Crystals of space group I4/mmm that contain phosphorus: density and mean nearest-neighbour distance

Using SevenNet-0 in SevenNet 0.13.0, we obtain the density and mean nearest-neighbour distance of 13 crystals of space group I4/mmm that contain phosphorus. The table below lists the results.

\begin{tabular}{lrr}
\hline
crystal & density (g/cm³) & mean nearest-neighbour distance (Å) \\
\hline
Ti2Ta2PN3 & 9.5 & 2.1947 \\
LaFe2P2 & 6.5 & 2.3920 \\
SrFe2P2 & 5.2 & 2.4029 \\
SrCo2P2 & 5.3 & 2.4135 \\
Zr4P4C & 3.7 & 2.4607 \\
BaNi2P2 & 5.7 & 2.4773 \\
BaMn2P2 & 5.5 & 2.4897 \\
GdPd2P2 & 8.4 & 2.5001 \\
SrRh2P2 & 6.2 & 2.5512 \\
CsMn2P2 & 4.6 & 2.5633 \\
BaMnAsP & 5.5 & 2.6723 \\
BaMnSbP & 5.6 & 2.7939 \\
La2P & 6.2 & 3.0496 \\
\hline
\end{tabular}

La2P has the largest mean nearest-neighbour distance in the table, 3.0496 Å, and Ti2Ta2PN3 has the smallest, 2.1947 Å. In this table, the density does not follow the mean nearest-neighbour distance in any clear way.